Listed here are 11 crystals of space group Pmmm with their Fermi velocity, volume per atom and lattice parameter b, all calculated with PBEsol using GPAW.

| crystal | mean Fermi velocity (×10⁵ m/s) | volume per atom (Å³) | b (Å) |
|---|---|---|---|
| HfNbSi2 | 5.3 | 16.241 | 3.81 |
| TaW2Mo | 7.6 | 15.999 | 4.47 |
| Nb2AlCu | 3.9 | 15.462 | 4.00 |
| TiAl2W | 4.2 | 15.316 | 4.11 |
| Mn2PdPt | 5.2 | 14.502 | 3.44 |
| TaCoRuMo | 4.4 | 14.034 | 3.86 |
| HfNi2W | 3.6 | 14.018 | 3.69 |
| TiAlCoIr | 3.1 | 13.220 | 4.19 |
| TaCoNiIr | 2.8 | 12.853 | 3.70 |
| TiCoNiIr | 2.9 | 12.243 | 3.67 |
| MnFeCoPt | 2.6 | 11.781 | 3.61 |

Of the crystals listed, TaW2Mo has the highest Fermi velocity (7.6 ×10⁵ m/s) and MnFeCoPt the lowest Fermi velocity (2.6 ×10⁵ m/s). The volumes per atom and Fermi velocities broadly rise together: crystals with a larger volume per atom mostly show a higher Fermi velocity. The tendency does not hold for Nb2AlCu and Mn2PdPt. Here the crystal with the larger volume per atom, Nb2AlCu (15.462 Å³ against 14.502 Å³), has the lower Fermi velocity (3.9 ×10⁵ m/s against 5.2 ×10⁵ m/s). Averaged over the 5 crystals that contain cobalt, the Fermi velocity is 3.2 ×10⁵ m/s. For the others the mean is 5.0 ×10⁵ m/s.